The table lists the density, elastic constant C12 and longitudinal speed of sound of 13 crystals of the Cu3Au type, as calculated with PBE in CP2K 2026.2.

```
crystal	density (g/cm³)	C12 (GPa)	longitudinal speed of sound (km/s)
La3Sn	6.70	31.58	3.2
LaSn3	7.15	42.60	3.5
MgZr3	5.43	61.09	5.0
LaPd3	9.88	80.31	4.1
Zn3Au	10.52	82.58	3.3
TaHg3	15.87	91.78	3.2
Ti3Hg	8.05	92.17	4.7
Ti3Au	8.38	119.37	4.5
Au3Pd	16.80	141.41	3.3
NbRh3	11.23	176.99	6.4
ZnPt3	17.76	183.10	4.2
TaRh3	13.76	186.58	5.8
ZrIr3	17.70	206.07	5.2
```

Among the crystals listed, ZnPt3 has the highest density, at 17.76 g/cm³, and MgZr3 the lowest, at 5.43 g/cm³. Where the elastic constant C12 is higher, the density is, as a rule, higher too. Against this trend, the density of Ti3Hg (8.05 g/cm³) is lower than that of LaPd3 (9.88 g/cm³), even though the elastic constant C12 of Ti3Hg (92.17 GPa) is higher than that of LaPd3 (80.31 GPa). A close match in the elastic constant C12 is found between TaHg3 and Ti3Hg (91.78 GPa and 92.17 GPa). Their densities, 15.87 g/cm³ and 8.05 g/cm³, are clearly apart. When the 3 crystals that contain lanthanum are taken separately, their mean density is 7.91 g/cm³, against 12.55 g/cm³ for all others.